Table of maximum atomic spin moment and gap between filled and empty levels for point defects in crystals that contain cadmium

This table gives calculated values of the maximum atomic spin moment and gap between filled and empty levels for 9 point defects in crystals that contain cadmium, obtained with HSE06 in the unnamed plane-wave code. The structures used here come from an earlier relaxation with r2SCAN.

```
crystal	crystal structure	defect	max. spin moment of an atom (μB)	gap between filled and empty levels (eV)
CdTe	wurtzite	Mn-doped, cell of 36 atoms	4.61	1.62
CrAl3Cd2S8	R-3m	S vacancy (next to 3 Al and 1 Cd), cell of 27 atoms	2.88	1.31
Cd2SnO4	Pbam	Sn vacancy, cell of 27 atoms	0.89	0.71
InCd2AgS4	I-42m	Ti-doped, cell of 40 atoms	0.84	1.29
CdSe	wurtzite	far pair of Sn dopants, cell of 36 atoms	0.47	0.36
MgCd5S6	P3m1	Cd vacancy (site 3 of 5), cell of 47 atoms	0.40	0.11
Cd5HgSe5S	R3	Sb-doped, cell of 48 atoms	0.31	0.74
Mg2Cd3Se5	I-4m2	Bi-doped, cell of 50 atoms	0.31	0.00
CdAg2SiS4	Pmn2_1	Ga-doped, cell of 32 atoms	0.25	0.41
```

No crystal in the table exceeds the maximum atomic spin moment of Mn-doped CdTe, which is 4.61 μB, and none falls below that of Ga-doped CdAg2SiS4, which is 0.25 μB. Crystals with a larger gap between filled and empty levels tend to have a larger maximum atomic spin moment. Sb-doped Cd5HgSe5S and CdSe (far pair of Sn dopants) run against this tendency. Although the gap between filled and empty levels of Sb-doped Cd5HgSe5S is larger, 0.74 eV as against 0.36 eV, its maximum atomic spin moment (0.31 μB) is smaller than that of CdSe (far pair of Sn dopants) (0.47 μB). With gaps between filled and empty levels of 1.31 eV and 1.29 eV, the S vacancy in CrAl3Cd2S8 and Ti-doped InCd2AgS4 are almost equal in gap between filled and empty levels. Their maximum atomic spin moments, 2.88 μB and 0.84 μB, are not.